A table of maximum shift of a host atom and outward shift of the neighbours for point defects in crystals that contain scandium

In this example we look at 10 point defects in crystals that contain scandium. For each of them the table gives the maximum shift of a host atom and outward shift of the neighbours, all calculated with r2SCAN using VASP 6.6.1.

| crystal | crystal structure | defect | max. shift of a host atom (Å) | mean outward shift of neighbours (Å) |
|---|---|---|---|---|
| Sc5Si3 | P6_3/mcm | Sc vacancy (15-fold site), cell of 31 atoms | 0.160 | 0.01 |
| Sc2AlIn3N6 | Pm | N vacancy (next to 1 Al, 3 In and 2 Sc), cell of 23 atoms | 0.152 | 0.01 |
| ScAl2BiO6 | R3 | Bi vacancy, cell of 39 atoms | 0.203 | 0.08 |
| Sc2AlInN4 | P2/m | In vacancy, cell of 31 atoms | 0.123 | 0.06 |
| YSc4GaN6 | P2/m | N vacancy (site 1 of 4), cell of 23 atoms | 0.177 | 0.07 |
| YScIn2N4 | Pmm2 | N vacancy (site 1 of 4), cell of 31 atoms | 0.099 | -0.01 |
| Sc5GaN6 | Amm2 | N vacancy (site 5 of 6), cell of 23 atoms | 0.296 | 0.07 |
| Sc4AlN5 | I4/m | Sc vacancy, cell of 29 atoms | 0.208 | 0.13 |
| Sc2AlInO6 | R3 | O vacancy (site 2 of 2), cell of 39 atoms | 0.314 | 0.00 |
| ScZnInO4 | R3m | Sc-on-Zn antisite, cell of 28 atoms | 0.216 | 0.00 |

For these crystals, the maximum shift of a host atom varies without any clear link to the outward shift of the neighbours.